**Table of surface energy and band gap for films with (11-20) faces**

This entry covers 8 films with (11-20) faces. Their surface energy and band gap come from PBE calculations run in Quantum ESPRESSO.

```
crystal	crystal structure	film	surface energy (J/m²)	band gap (eV)
AlGaAsN(11-20)	R3m	7.1 Å	0.06	0.8
AlCuAg(11-20)	R3m	5.7 Å	0.99	0.0
ScAlInN3(11-20)	P3m1	7.9 Å	1.98	0.3
AlCu(11-20)	R-3m	5.6 Å	1.13	0.0
ZnS(11-20)	P6_3mc	3.8 Å	0.30	3.0
MoSiC2(11-20)	R3m	4.7 Å	1.81	0.0
Al2GaP3(11-20)	P3m1	5.8 Å	0.90	0.5
Ga3B2SbAs4(11-20)	R3m	7.7 Å	0.22	0.8
```

A higher surface energy tends to come with a smaller band gap in this table. It does not hold for ScAlInN3(11-20) and AlCuAg(11-20). Here the crystal with the higher surface energy, ScAlInN3(11-20) (1.98 J/m² against 0.99 J/m²), is also the one whose band gap is larger (0.3 eV against 0.0 eV).